Table of Fermi velocity and density of states near the Fermi level for crystals of three elements

Below are calculated Fermi velocity and density of states near the Fermi level for 16 crystals of three elements. Method: LDA, program: Elk 10.4.9. Structures: relaxed earlier with PBE+D3(BJ), then used as they were. No calculation is behind the mean atomic mass. It is read off the formula.

| crystal | mean Fermi velocity (×10⁵ m/s) | mean atomic mass (u) | DOS within 0.2 eV of the Fermi level (states/eV per atom) |
|---|---|---|---|
| ZnSiN2 (P-6m2) | 5.05 | 30.37 | 0.272 |
| NbPCl (P3m1) | 3.18 | 53.11 | 0.772 |
| NbSeS (R3m) | 2.32 | 67.98 | 0.890 |
| SnSeS (R3m) | 5.88 | 76.58 | 0.338 |
| NbSbCl (R3m) | 4.29 | 83.37 | 0.516 |
| NbSbCl (P3m1) | 4.20 | 83.37 | 0.538 |
| NbPI (P3m1) | 3.00 | 83.59 | 1.003 |
| SnPI (P3m1) | 4.41 | 92.19 | 0.234 |
| CuHgBr2 (P-4m2) | 2.48 | 105.99 | 0.611 |
| NbBiCl (P3m1) | 4.24 | 112.45 | 0.572 |
| TaSbCl (P3m1) | 5.20 | 112.72 | 0.436 |
| TaTeS (R3m) | 2.20 | 113.54 | 0.976 |
| NbSbI (R3m) | 2.65 | 113.86 | 0.994 |
| NbSbI (P3m1) | 3.40 | 113.86 | 0.878 |
| ReTeS (R3m) | 2.97 | 115.29 | 0.802 |
| NbBiI (P3m1) | 2.62 | 142.93 | 1.107 |

There is a rough inverse trend. A higher Fermi velocity usually comes with a lower density of states near the Fermi level. NbPI and CuHgBr2 go against this. NbPI has the higher Fermi velocity of the two (3.00 ×10⁵ m/s against 2.48 ×10⁵ m/s), yet its density of states near the Fermi level is higher: 1.003 states/eV per atom against 0.611 states/eV per atom. Splitting the table: 9 crystals contain niobium, and their mean density of states near the Fermi level is 0.808 states/eV per atom, against 0.524 states/eV per atom for the remaining ones. The density of states near the Fermi level runs from 0.234 states/eV per atom for SnPI up to 1.107 states/eV per atom for NbBiI.